GPAW 26.7.0 was used to compute the distance to the site's neighbours, maximum atomic spin moment and maximum gap near the Fermi level of 7 arsenic-doped crystals with PBEsol. The table collects the results.

| crystal | crystal structure | defect | mean distance to neighbours (Å) | max. spin moment of an atom (μB) | max. gap near the Fermi level (eV) |
|---|---|---|---|---|---|
| C | – | As-doped, sheet, cell of 32 atoms | 1.89 | 0.053 | 0.39 |
| GeP | – | As-doped, sheet, cell of 36 atoms | 2.45 | 0.065 | 1.19 |
| NaInSe2 | R-3m | As-doped, cell of 28 atoms | 2.88 | 0.133 | 0.80 |
| GaSe | – | As-doped, sheet, cell of 36 atoms | 2.41 | 0.160 | 1.43 |
| GaInSeS | – | As-doped, sheet, cell of 36 atoms | 2.46 | 0.172 | 1.05 |
| CsLaS2 | R-3m | As-doped, cell of 28 atoms | 3.03 | 0.243 | 1.48 |
| BaCa2S3 | P-3m1 | As-doped, cell of 24 atoms | 2.94 | 0.249 | 0.99 |

Crystals with a larger maximum atomic spin moment mostly have a larger distance to the site's neighbours as well. The rule is not strict, though. The tendency does not hold for As-doped GaSe and As-doped GeP. With 0.160 μB against 0.065 μB, As-doped GaSe has the larger maximum atomic spin moment, but with 2.41 Å against 2.45 Å, its distance to the site's neighbours is smaller. The distance to the site's neighbours ranges from 1.89 Å for As-doped C up to 3.03 Å for As-doped CsLaS2. 3 crystals in the table contain sulfur. Their mean distance to the site's neighbours is 2.81 Å. For the rest, it is 2.41 Å.